## Calculated density of states near the Fermi level, mean nearest-neighbour distance and minimum optical phonon frequency for crystals that contain indium

We ran LDA calculations in VASP for 10 crystals that contain indium, and the table shows the resulting density of states near the Fermi level, mean nearest-neighbour distance and minimum optical phonon frequency.

```
crystal     structure  DOS within 0.2 eV of the Fermi level (states/eV per atom)  mean nearest-neighbour distance (Å)  min. optical phonon at Γ (cm⁻¹)
GaInSb2          P3m1                                                      0.029                               2.6733                               28
ZnInGe   half-Heusler                                                      0.502                               2.7495                               95
In2SbP           P3m1                                                      0.056                               2.6002                               32
MgInGe   half-Heusler                                                      0.594                               2.8276                              130
InAg6Sn        P4/mmm                                                      0.299                               2.8830                               62
In2Pt    antifluorite                                                      0.372                               2.7374                              143
InAg3      Cu3Au type                                                      0.284                               2.8923                              102
InPt3      Cu3Au type                                                      0.727                               2.8093                              104
LaInCu2       Heusler                                                      0.378                               2.9032                               86
GaInAsN          P3m1                                                      0.353                               2.2124                               35
```

- On the whole, density of states near the Fermi level and minimum optical phonon frequency rise together here: a higher density of states near the Fermi level usually comes with a higher minimum optical phonon frequency.
- An example that goes the other way: the density of states near the Fermi level of ZnInGe (0.502 states/eV per atom) is higher than that of In2Pt (0.372 states/eV per atom), and still ZnInGe has a lower minimum optical phonon frequency, 95 cm⁻¹ compared with 143 cm⁻¹.
- If you sort by minimum optical phonon frequency, In2Pt comes out on top with 143 cm⁻¹, while GaInSb2 sits at the bottom with 28 cm⁻¹.